We calculated formation energy and band gap for 9 crystals that contain rubidium with SCAN, running VASP. The values follow.

```json
[
  {"crystal": "Rb2ZrCl6", "structure": "Fm-3m", "formation energy (eV/atom)": -2.28, "band gap (eV)": 4.02},
  {"crystal": "Rb2PtF6", "structure": "P-3m1", "formation energy (eV/atom)": -2.42, "band gap (eV)": 3.31},
  {"crystal": "Rb2PbPBr", "structure": "Cmmm", "formation energy (eV/atom)": -0.71, "band gap (eV)": 0.00},
  {"crystal": "Cs3RbCl4", "structure": "Im-3m", "formation energy (eV/atom)": -2.23, "band gap (eV)": 5.73},
  {"crystal": "Rb2SnCl6", "structure": "Fm-3m", "formation energy (eV/atom)": -1.74, "band gap (eV)": 3.01},
  {"crystal": "Cs3RbI4", "structure": "Im-3m", "formation energy (eV/atom)": -1.86, "band gap (eV)": 4.14},
  {"crystal": "Rb3Bi", "structure": "Fm-3m", "formation energy (eV/atom)": -0.41, "band gap (eV)": 0.44},
  {"crystal": "Cs3RbF4", "structure": "Im-3m", "formation energy (eV/atom)": -2.81, "band gap (eV)": 6.93},
  {"crystal": "RbLiSe", "structure": "P4/nmm", "formation energy (eV/atom)": -1.38, "band gap (eV)": 2.95}
]
```

Where the formation energy is higher, the band gap is mostly smaller. An exception is Cs3RbCl4. Its formation energy, -2.23 eV/atom, is higher than that of Rb2PtF6, -2.42 eV/atom, but its band gap, 5.73 eV, is larger than the 3.31 eV of Rb2PtF6.

Band gap ranges from 0.00 eV for Rb2PbPBr to 6.93 eV for Cs3RbF4. The band gap averages 5.60 eV among the 3 crystals that contain caesium and 2.29 eV among the rest.